Table of work function and density of states near the Fermi level for films with (010) faces

Below are 7 films with (010) faces. Their work function and density of states near the Fermi level were computed at the PBEsol level with Quantum ESPRESSO. All crystal structures had been optimized with PBE before the calculations.

```
crystal	crystal structure	film	work function (eV)	DOS within 0.2 eV of the Fermi level (states/eV per atom)
BaPb(010)	Cmcm	19.4 Å	2.12	0.40
Hf2CN(010)	Pmmn	9.2 Å	2.87	0.12
ZrSi(010)	Pnma	7.6 Å	3.63	0.47
W2MoSi6(010)	Fmmm	7.9 Å	4.51	0.60
Ni2SiGe(010)	P2_1/m	6.8 Å	4.70	0.45
NbWMo(010)	Fmm2	6.8 Å	4.80	1.14
Ni2Pd2PtSi2Ge(010)	–	12 Å, Pt at the surface	5.06	0.53
```

The work function and the density of states near the Fermi level go roughly hand in hand here. A larger work function generally comes with a higher density of states near the Fermi level. An exception to the trend: Hf2CN(010) has a larger work function than BaPb(010) (2.87 eV against 2.12 eV), but a lower density of states near the Fermi level (0.12 states/eV per atom against 0.40 states/eV per atom).